## Crystals that contain oxygen: effective electron mass and band gap

We report here the effective electron mass and band gap of 7 crystals that contain oxygen, each calculated with PBEsol+D3 in SIESTA.

<table>
<tr><th>crystal</th><th>structure</th><th>electron mass (mₑ)</th><th>band gap (eV)</th></tr>
<tr><td>LaClO</td><td>P4/nmm</td><td>0.7</td><td>3.876</td></tr>
<tr><td>CdSnO3</td><td>R-3</td><td>0.1</td><td>0.853</td></tr>
<tr><td>AlGaAg2O4</td><td>P-6m2</td><td>0.4</td><td>0.977</td></tr>
<tr><td>Zn4S3O</td><td>Cm</td><td>0.2</td><td>0.842</td></tr>
<tr><td>BaSrO4</td><td>Cmmm</td><td>0.6</td><td>2.433</td></tr>
<tr><td>SrMgO4</td><td>I422</td><td>0.8</td><td>2.391</td></tr>
<tr><td>AlGaAg2O4</td><td>P-3m1</td><td>0.4</td><td>1.067</td></tr>
</table>

LaClO shows the largest band gap in the set, 3.876 eV, and Zn4S3O the smallest, 0.842 eV. There is a clear tendency for the effective electron mass to be larger in crystals whose band gap is larger. Exceptions do occur. LaClO has a larger band gap than SrMgO4 (3.876 eV against 2.391 eV), yet its effective electron mass is smaller (0.7 mₑ against 0.8 mₑ).